# Crystals of four elements: density, Poisson's ratio, bulk modulus and transverse speed of sound

For each of 10 crystals of four elements, density, Poisson's ratio, bulk modulus and transverse speed of sound are given. These were obtained with PET-OMAD-S+D3(BJ), run in UPET.

```
crystal      structure  density (g/cm³)  Poisson's ratio  bulk modulus (GPa)  transverse speed of sound (km/s)
YScAl2N4         P-42m            3.959            0.374               162.9                              3.37
Al6GaAs6P         Imm2            3.863            0.286                74.0                              3.09
GaB2Sb2As         Imm2            6.078            0.244                93.3                              3.08
Al4In3As4P3        R3m            4.305            0.302                70.9                              2.74
Al3GaInAs5          Pm            4.592            0.293                68.5                              2.68
LiGaSeS           P2/m            4.637            0.282                61.0                              2.59
MgZn2SeS2        I-4m2            3.985            0.340                69.1                              2.49
Mg2AlAgS4        I-42m            3.088            0.371                67.4                              2.48
ScGa2In3As6         Cm            5.327            0.356                59.9                              1.89
AlInBiP             Pm            5.819            0.345                56.2                              1.83
```

Where the bulk modulus is higher, the transverse speed of sound is usually higher as well. The trend is not followed by GaB2Sb2As and Al6GaAs6P. The bulk modulus of GaB2Sb2As is higher (93.3 GPa, against 74.0 GPa for Al6GaAs6P), while the transverse speed of sound of GaB2Sb2As, at 3.08 km/s, is lower than the 3.09 km/s of Al6GaAs6P. Averaged over the 4 crystals that contain indium, the transverse speed of sound is 2.29 km/s. Over the remaining crystals it is 2.85 km/s. For LiGaSeS and ScGa2In3As6, the bulk modulus is nearly identical (61.0 GPa, 59.9 GPa), while the transverse speed of sound is clearly different (2.59 km/s, 1.89 km/s). It is not shown by calculations of this kind that all these crystals can be made. Some have only been described on paper.